**Computed lattice parameter a and maximum atomic spin moment of crystals of space group Im-3m**

For 12 crystals of space group Im-3m, the table reports lattice parameter a and maximum atomic spin moment. All entries come from PBEsol calculations run in VASP 6.6.1.

| crystal | a (Å) | max. spin moment of an atom (μB) |
|---|---|---|
| Co4Si3Ge | 5.574 | 0.533 |
| Ni7Ru | 5.587 | 0.707 |
| Fe4Co3Ni | 5.595 | 2.654 |
| Fe5Co3 | 5.604 | 2.653 |
| Co4SiGe3 | 5.703 | 0.625 |
| Ti3Co5 | 5.741 | 0.929 |
| Ti3Fe5 | 5.754 | 2.413 |
| Al5Co3 | 5.800 | 0.218 |
| Ti4FeCo3 | 5.861 | 0.682 |
| LiGd3Ag4 | 7.088 | 6.895 |
| Ta3NbFe12 | 7.251 | 1.030 |
| Mn3FeIr12 | 7.548 | 2.475 |

Comparing maximum atomic spin moment with lattice parameter a across the entries reveals no clear pattern. At 6.895 μB, the maximum atomic spin moment of LiGd3Ag4 is the largest listed. Al5Co3 sits at the other end with 0.218 μB.